Summary: density, minimum direct gap and mean nearest-neighbour distance of crystals that contain nitrogen

Using SIESTA 5.4.2 with WC, I calculated the density, minimum direct gap and mean nearest-neighbour distance of 19 crystals that contain nitrogen, and these are the values.

<table>
<tr><th>crystal</th><th>density (g/cm³)</th><th>minimum direct gap (eV)</th><th>mean nearest-neighbour distance (Å)</th></tr>
<tr><td>HfCdN2 (I4_1/amd)</td><td>10.52</td><td>1.672</td><td>2.21</td></tr>
<tr><td>ZrHgN2 (R-3m)</td><td>10.03</td><td>1.335</td><td>2.30</td></tr>
<tr><td>TaNb3N4 (Pmm2)</td><td>9.94</td><td>0.624</td><td>2.21</td></tr>
<tr><td>ZnSnN2 (Pna2_1)</td><td>6.45</td><td>0.221</td><td>2.05</td></tr>
<tr><td>Sc4In3N7 (R3m)</td><td>6.20</td><td>1.375</td><td>2.27</td></tr>
<tr><td>ZrNF (half-Heusler)</td><td>5.97</td><td>3.704</td><td>2.24</td></tr>
<tr><td>TiGe2N4 (R3m)</td><td>5.60</td><td>1.333</td><td>1.94</td></tr>
<tr><td>MgZn2N2 (P-3m1)</td><td>5.58</td><td>0.384</td><td>2.09</td></tr>
<tr><td>Sc3InN4 (R-3m)</td><td>5.46</td><td>1.637</td><td>2.25</td></tr>
<tr><td>NbNO (I4_1md)</td><td>5.18</td><td>1.354</td><td>1.94</td></tr>
<tr><td>Sc5InN6 (C2/m)</td><td>5.11</td><td>1.204</td><td>2.22</td></tr>
<tr><td>Ge2SiN4 (I-42d)</td><td>5.00</td><td>2.484</td><td>1.78</td></tr>
<tr><td>TiNF (half-Heusler)</td><td>4.60</td><td>2.289</td><td>2.12</td></tr>
<tr><td>ScGaN2 (P-4m2)</td><td>4.57</td><td>2.771</td><td>2.02</td></tr>
<tr><td>Sr3AsN (Pm-3m)</td><td>4.53</td><td>0.365</td><td>2.74</td></tr>
<tr><td>Zr2N2O (I4/mmm)</td><td>4.25</td><td>1.840</td><td>2.04</td></tr>
<tr><td>Sc3GaN4 (Pmm2)</td><td>4.24</td><td>1.349</td><td>2.07</td></tr>
<tr><td>Sc2AlN3 (I4/mmm)</td><td>4.22</td><td>0.296</td><td>2.10</td></tr>
<tr><td>ScAl3N4 (Pm-3m)</td><td>4.08</td><td>1.961</td><td>2.10</td></tr>
</table>

At the top of the range in minimum direct gap is ZrNF with 3.704 eV, at the bottom ZnSnN2 with 0.221 eV. I find no clear link between the mean nearest-neighbour distance and the minimum direct gap in this set. The mean minimum direct gap is 2.293 eV for the 3 crystals that contain zirconium and 1.332 eV for the remaining ones.